Crystals that contain copper: computed effective electron mass, mean nearest-neighbour distance and band gap

Here are 10 crystals that contain copper. For each one we give the effective electron mass, mean nearest-neighbour distance and band gap, calculated with PBEsol in Quantum ESPRESSO 7.5. Keep in mind that PBEsol usually gives band gaps smaller than those measured. Calculations like these do not tell us whether all of these crystals can be made. Some exist only on paper.

```
crystal	structure	electron mass (mₑ)	mean nearest-neighbour distance (Å)	band gap (eV)
Cu4Br3Cl	P-43m	0.132	2.338	0.451
GaCuS2	R-3m	0.296	2.194	0.443
Al5CuO8	Pmna	0.365	1.846	0.296
BaCuSeF	P4/nmm	0.426	2.557	1.315
Ga2InCu3O6	C2/m	0.476	1.890	0.683
GaIn3Cu4O8	C2/m	0.490	1.899	0.415
InCuCl4	R-3m	0.584	2.234	0.550
ScAlCu2O4	P-6m2	0.659	1.878	1.880
CuCSN	P6_3mc	0.769	1.469	1.856
TaCu3S4	P-43m	1.252	2.316	1.884
```

In most cases a larger effective electron mass goes with a larger band gap. Take Al5CuO8 and Cu4Br3Cl. The effective electron mass of Al5CuO8 is larger, 0.365 mₑ against 0.132 mₑ. But its band gap is smaller, 0.296 eV against 0.451 eV. Also look at GaIn3Cu4O8 and BaCuSeF. With 0.490 mₑ, GaIn3Cu4O8 has a larger effective electron mass than BaCuSeF, which has 0.426 mₑ. The band gap does not follow. It is 0.415 eV for GaIn3Cu4O8 and 1.315 eV for BaCuSeF. So the band gap of GaIn3Cu4O8 is smaller. The 3 crystals that contain sulfur have a mean effective electron mass of 0.772 mₑ. For the others the mean is 0.447 mₑ. TaCu3S4 has the largest effective electron mass in the table, at 1.252 mₑ. Cu4Br3Cl has the smallest effective electron mass, at 0.132 mₑ.